## Density and volume per atom for a set of crystals of three elements

The table lists the density and volume per atom of 7 crystals of three elements, calculated with PBEsol in VASP. The formula alone fixes the mean atomic mass, so it is not a result of the calculations.

```
crystal,structure,density (g/cm³),volume per atom (Å³),mean atomic mass (u)
TaVO4,Cmc2_1,7.2,11.4,49.3
Ti2Bi2O7,Fd-3m,7.6,12.4,56.9
Ga2AsN,Pm,5.7,16.5,57.1
PbZrO3,Cmcm,8.2,14.0,69.3
GaInAs2,Pmn2_1,5.5,25.4,83.6
CeGa2Ag2,I4/mmm,8.4,19.6,99.1
ZnCdTe2,Pmn2_1,5.8,30.9,108.2
```

A larger volume per atom tends to go with a higher mean atomic mass. Exceptions exist. For Ga2AsN, the volume per atom is 16.5 Å³ and the mean atomic mass 57.1 u, for PbZrO3 they are 14.0 Å³ and 69.3 u, so the volume per atom of Ga2AsN is larger while its mean atomic mass is lower. Averaged over the 3 crystals that contain oxygen, the volume per atom is 12.6 Å³, against 23.1 Å³ for the others. The volume per atom is largest for ZnCdTe2 and smallest for TaVO4, at 30.9 Å³ and 11.4 Å³.